## Calculated mean nearest-neighbour distance, density and formation energy of crystals that contain mercury

We report here the mean nearest-neighbour distance, density and formation energy of 11 crystals that contain mercury, as calculated at the PBEsol level in GPAW.

<table>
<tr><th>crystal</th><th>structure</th><th>mean nearest-neighbour distance (Å)</th><th>density (g/cm³)</th><th>formation energy (eV/atom)</th></tr>
<tr><td>Mg2Hg2Te3Se</td><td>Pm</td><td>2.702</td><td>5.9</td><td>-0.514</td></tr>
<tr><td>Zn2CdHgSe4</td><td>P3m1</td><td>2.512</td><td>6.2</td><td>-0.501</td></tr>
<tr><td>Hg4SiS6</td><td>Cc</td><td>2.346</td><td>6.6</td><td>-0.350</td></tr>
<tr><td>Mg4ZnHgAs4</td><td>P3m1</td><td>2.668</td><td>5.3</td><td>-0.405</td></tr>
<tr><td>Cd2HgSe2S</td><td>Imm2</td><td>2.585</td><td>6.3</td><td>-0.459</td></tr>
<tr><td>Hg2Pt</td><td>P4/mmm</td><td>2.786</td><td>15.0</td><td>-0.126</td></tr>
<tr><td>Hg4Se3S</td><td>P3m1</td><td>2.620</td><td>7.9</td><td>-0.221</td></tr>
<tr><td>Cd2HgTeS2</td><td>P3m1</td><td>2.575</td><td>6.2</td><td>-0.417</td></tr>
<tr><td>GaCuHg2S4</td><td>I-4</td><td>2.350</td><td>6.3</td><td>-0.417</td></tr>
<tr><td>HgGeN2</td><td>P3m1</td><td>1.951</td><td>9.1</td><td>0.548</td></tr>
<tr><td>CdHgS2</td><td>Pmn2_1</td><td>2.527</td><td>6.2</td><td>-0.430</td></tr>
</table>

Crystals with a higher density generally have a higher formation energy as well. Cd2HgSe2S and Mg4ZnHgAs4 depart from this pattern: with 6.3 g/cm³ against 5.3 g/cm³, Cd2HgSe2S has the higher density, yet its formation energy of -0.459 eV/atom is lower than the -0.405 eV/atom found for Mg4ZnHgAs4.